We begin with a table of 10 films that contain tin. It shows the electron affinity, minimum direct gap and ionisation energy of each crystal, calculated in VASP 6.6.1 with HSE06. The geometry of each crystal was fixed in advance by a relaxation with PBEsol.

```
crystal           crystal structure                   film  electron affinity (eV)  minimum direct gap (eV)  ionisation energy (eV)
GeSnO4(100)                    Cmmm                  6.5 Å                   6.735                     2.68                     9.4
Ge3Sn3S4O8(001)                   –  8 Å, S at the surface                   5.565                     1.67                     6.9
SnO2(0001)                   P3_221                 10.4 Å                   5.196                     3.32                     8.5
ZnSnN2(11-20)                  P3m1                  6.8 Å                   5.021                     0.80                     5.8
SnSeS(110)                   I4_1md                  5.3 Å                   4.422                     1.96                     6.1
Sn2PbSe2S(10-10)              P-3m1                  7.3 Å                   4.274                     1.03                     5.2
PbSnS2(110)                  P4/mmm                  8.8 Å                   3.311                     0.61                     3.9
Sn2PbS3(11-20)                P-3m1                  4.1 Å                   3.143                     2.21                     5.2
Ba2Sn(010)                     Pnma                 11.1 Å                   2.040                     0.48                     2.5
SnC(10-10)                 wurtzite        6.1 Å, H-capped                   1.849                     3.33                     5.1
```

Among these crystals, the ionisation energy is highest for GeSnO4(100) and lowest for Ba2Sn(010), with values of 9.4 eV and 2.5 eV respectively. The table suggests a connection between ionisation energy and electron affinity. Crystals with a higher ionisation energy usually show a larger electron affinity as well. The trend does not hold for SnO2(0001) and Ge3Sn3S4O8(001). Although the ionisation energy of SnO2(0001) is higher (8.5 eV compared with 6.9 eV), its electron affinity of 5.196 eV is smaller than the 5.565 eV of Ge3Sn3S4O8(001). A similar ionisation energy does not imply a similar electron affinity, as Sn2PbSe2S(10-10) (5.2 eV, 4.274 eV) and SnC(10-10) (5.1 eV, 1.849 eV) show. It is useful to divide the table into two groups. For the 3 crystals that contain oxygen, the mean ionisation energy is 8.3 eV. For the other crystals it is 4.8 eV.